# Crystals of space group Pmm2, computed transverse speed of sound and maximum zone-centre phonon frequency without LO shift

Below are transverse speed of sound and maximum zone-centre phonon frequency without LO shift of 10 crystals of space group Pmm2. The values come from SevenNet-l3i5 calculations run in SevenNet.

| crystal | transverse speed of sound (km/s) | max. phonon at Γ, no LO shift (cm⁻¹) |
|---|---|---|
| CuIrW2 | 1.8 | 223 |
| MnCoCu3Pd3 | 2.2 | 223 |
| Ge7Pb | 1.9 | 226 |
| AlSb3As4 | 1.8 | 270 |
| Al2In2Sb3As | 1.9 | 290 |
| Zr2TeN | 2.0 | 335 |
| CoNiSiGe | 2.5 | 404 |
| TaWCN | 3.1 | 593 |
| BaSn2PbO6 | 3.2 | 633 |
| VWCN | 4.0 | 727 |

Crystals with a higher maximum zone-centre phonon frequency without LO shift mostly have a higher transverse speed of sound as well. Compare AlSb3As4 and MnCoCu3Pd3: maximum zone-centre phonon frequency without LO shift is 270 cm⁻¹ and 223 cm⁻¹, transverse speed of sound is 1.8 km/s and 2.2 km/s. So AlSb3As4 has the higher maximum zone-centre phonon frequency without LO shift but the lower transverse speed of sound. The 3 crystals that contain nitrogen have a mean maximum zone-centre phonon frequency without LO shift of 552 cm⁻¹. The others average 324 cm⁻¹.